Calculated mean nearest-neighbour distance and surface energy of films with (010) faces

For 15 films with (010) faces, the mean nearest-neighbour distance and surface energy were calculated with PET-MAD-S 1.6 using UPET 0.3.1, and the results are given below.

```
crystal         crystal structure    film  mean nearest-neighbour distance (Å)  surface energy (J/m²)
LiC(010)                     Immm   9.6 Å                               1.7087                    0.9
Si2GeC(010)                    Cm   6.8 Å                               1.9690                    1.2
CaF2(010)                  Pmc2_1   4.2 Å                               2.1818                    0.7
Hf2TiC3(010)                 Cmmm  13.5 Å                               2.2142                    2.0
OsP2(010)                    Pnnm   5.9 Å                               2.2461                    2.1
FeAsCl(010)                Pmn2_1  22.9 Å                               2.2708                    1.8
CdP2(010)                  Pna2_1  11.0 Å                               2.3116                    0.8
Al5As4P(010)                   Cm   4.0 Å                               2.3554                    0.7
AlGaAsP(010)               Pmc2_1   6.8 Å                               2.3688                    0.6
Pd2SiGe(010)               Pmc2_1  12.3 Å                               2.4474                    1.5
Nb2AsP(010)                  Imm2   3.4 Å                               2.4496                    2.0
HfTiSi2(010)               Pmc2_1   5.1 Å                               2.4916                    2.5
Na2CdCl4(010)                Pbam   5.9 Å                               2.6018                    0.3
CuAu(010)                    C2/m  13.7 Å                               2.6342                    1.3
K2SiPbTe4(010)               C2/m   6.3 Å                               2.8914                    0.2
```

Here the surface energy shows no consistent relation to the mean nearest-neighbour distance. K2SiPbTe4(010) has the largest mean nearest-neighbour distance, 2.8914 Å, while LiC(010) has the smallest, 1.7087 Å.